Mean nearest-neighbour distance, isotopically pure lattice thermal conductivity at 300 K and formation energy of crystals that contain antimony

This table summarizes calculated values of mean nearest-neighbour distance, isotopically pure lattice thermal conductivity at 300 K and formation energy for 13 crystals that contain antimony. Each value comes from PBEsol, as implemented in VASP.

\begin{tabular}{lrrrr}
\hline
crystal & structure & mean nearest-neighbour distance (Å) & lattice thermal conductivity at 300 K, single isotopes (W/(m K)) & formation energy (eV/atom) \\
\hline
LiZnSb & P6\_3mc & 2.71 & 2 & -0.366 \\
Ga5In3Sb8 & I-4m2 & 2.69 & 11 & -0.074 \\
Al3GaInSb5 & R3m & 2.68 & 13 & -0.090 \\
Al3GaSb4 & R3m & 2.66 & 31 & -0.111 \\
AlGa2Sb3 & Imm2 & 2.65 & 32 & -0.113 \\
ScNiSb & half-Heusler & 2.61 & 16 & -0.948 \\
LiBeSb & P6\_3mc & 2.54 & 12 & -0.267 \\
Al5Sb3P2 & R3m & 2.49 & 20 & -0.215 \\
Ga3Sb2P & Imm2 & 2.46 & 18 & -0.180 \\
Al3SbP2 & Imm2 & 2.41 & 28 & -0.380 \\
Ga5SbAsP3 & R3m & 2.40 & 18 & -0.278 \\
B2SbAs & P-4m2 & 2.14 & 357 & 0.232 \\
B3SbP2 & Imm2 & 1.99 & 156 & -0.097 \\
\hline
\end{tabular}

At one end of the range stands B2SbAs, with an isotopically pure lattice thermal conductivity at 300 K of 357 W/(m K), and at the other LiZnSb, with 2 W/(m K). Crystals with a larger mean nearest-neighbour distance tend to have a lower isotopically pure lattice thermal conductivity at 300 K. An example of an exception is provided by AlGa2Sb3 and Ga5SbAsP3. The mean nearest-neighbour distance is larger for AlGa2Sb3 (2.65 Å) than for Ga5SbAsP3 (2.40 Å), but the isotopically pure lattice thermal conductivity at 300 K is higher for AlGa2Sb3, at 32 W/(m K) against 18 W/(m K).